**Exercise: elastic constant C13 and bulk modulus for crystals of four elements**

We look at 11 crystals of four elements. The table gives their elastic constant C13 and bulk modulus. The values were calculated in MACE with MACE-MPA-0.

```json
[
  {"crystal": "Li2ZnSnS4 (I-4)", "C13 (GPa)": 32.29, "bulk modulus (GPa)": 37.7},
  {"crystal": "NaLiFe2As2 (P4mm)", "C13 (GPa)": 49.60, "bulk modulus (GPa)": 68.3},
  {"crystal": "GaFeBi2O6 (R3)", "C13 (GPa)": 38.23, "bulk modulus (GPa)": 97.5},
  {"crystal": "Ga2Fe3Mo3C2 (P-4m2)", "C13 (GPa)": 146.03, "bulk modulus (GPa)": 229.6},
  {"crystal": "BaTiAl2O6 (R-3)", "C13 (GPa)": 38.81, "bulk modulus (GPa)": 104.0},
  {"crystal": "Sr3Nb2SnO9 (P4/mmm)", "C13 (GPa)": 77.25, "bulk modulus (GPa)": 145.8},
  {"crystal": "Na2MnCoAs2 (P-4m2)", "C13 (GPa)": 17.22, "bulk modulus (GPa)": 30.6},
  {"crystal": "Sr2HgB2O6 (R-3m)", "C13 (GPa)": 50.76, "bulk modulus (GPa)": 89.5},
  {"crystal": "SrCaCu2O4 (P4/mmm)", "C13 (GPa)": 36.42, "bulk modulus (GPa)": 112.9},
  {"crystal": "MnFeNi9Pt (P4mm)", "C13 (GPa)": 159.39, "bulk modulus (GPa)": 202.1},
  {"crystal": "Sr2HfTiO6 (P4mm)", "C13 (GPa)": 76.34, "bulk modulus (GPa)": 135.3}
]
```

Sort the crystals by elastic constant C13. The bulk modulus then mostly grows as well. So a higher elastic constant C13 tends to mean a higher bulk modulus. The trend fails for NaLiFe2As2 and SrCaCu2O4. Their elastic constant C13 values are 49.60 GPa and 36.42 GPa. Their bulk modulus values are 68.3 GPa and 112.9 GPa. The bulk modulus of NaLiFe2As2 is lower, although its elastic constant C13 is higher. The tendency fails for Sr2HgB2O6 and BaTiAl2O6 too. For Sr2HgB2O6, the elastic constant C13 is 50.76 GPa. For BaTiAl2O6, it is 38.81 GPa. So Sr2HgB2O6 has the higher elastic constant C13. But the bulk modulus of Sr2HgB2O6 is 89.5 GPa, and that of BaTiAl2O6 is 104.0 GPa. The bulk modulus of Sr2HgB2O6 is therefore lower. Of all the crystals, Ga2Fe3Mo3C2 has the highest bulk modulus. It is 229.6 GPa. At the other end stands Na2MnCoAs2, with 30.6 GPa.